## Lattice parameter a and Debye temperature for a set of crystals of space group R3 that contain oxygen

The table below lists the lattice parameter a and Debye temperature of 9 crystals of space group R3 that contain oxygen, all calculated with SevenNet-l3i5 in SevenNet.

```
crystal	a (Å)	elastic Debye temperature (K)
GdGa3O6	5.2746	436
Ti2FeNiO6	5.1101	446
ZrTiCo2O6	5.2630	438
Cd2BiSbO6	5.7801	300
ScTiGa2O6	5.1823	522
Sc3Al4GaO12	5.0616	741
ScTiBi2O6	5.7359	283
ScAl3Ga4O12	5.0074	664
Cd2GeSnO6	5.4852	456
```

A higher Debye temperature generally goes along with a smaller lattice parameter a in this set. Among the departures from this tendency is Cd2GeSnO6. Its Debye temperature of 456 K exceeds the 438 K of ZrTiCo2O6, whereas its lattice parameter a (5.4852 Å) is larger than the 5.2630 Å found for ZrTiCo2O6. Of all entries, Cd2BiSbO6 shows the largest lattice parameter a and ScAl3Ga4O12 the smallest.